### Calculated volume per atom and bulk modulus for crystals of space group Imm2

Here we compare 14 crystals of space group Imm2. We calculate their volume per atom and bulk modulus with PBE, using VASP 6.6.1.

```
crystal     volume per atom (Å³)  bulk modulus (GPa)
Al3PN2                      13.3                 139
Ge2N2O                      14.2                  79
TaVP2                       14.7                 185
NbVP2                       14.7                 181
BaTiSnPbO6                  15.1                  56
Ga4InP5                     21.9                  72
Ga5SbP4                     22.4                  68
Al5As4P                     23.0                  70
Al2InAs3                    25.3                  61
Zn3Te2Se                    27.4                  47
In3AsP2                     27.5                  55
In3SbAsP                    30.7                  47
GaIn2Sb2As                  31.9                  42
Cd4HgTe5                    36.4                  34
```

Of all entries, Cd4HgTe5 shows the largest volume per atom (36.4 Å³), while Al3PN2 shows the smallest volume per atom (13.3 Å³). On the whole, the crystals with the higher bulk modulus have the smaller volume per atom. Al5As4P and BaTiSnPbO6 break the tendency. The bulk modulus is higher for Al5As4P (70 GPa, against 56 GPa), while the volume per atom is larger for Al5As4P (23.0 Å³, against 15.1 Å³). On average, the volume per atom is 27.7 Å³ for the 5 crystals that contain arsenic and 20.0 Å³ for the others. BaTiSnPbO6 and In3AsP2 have nearly the same bulk modulus, 56 GPa and 55 GPa, yet their volume per atom differs clearly: 15.1 Å³ against 27.5 Å³.

With PBE, volumes usually come out slightly too large. This lowers the densities slightly.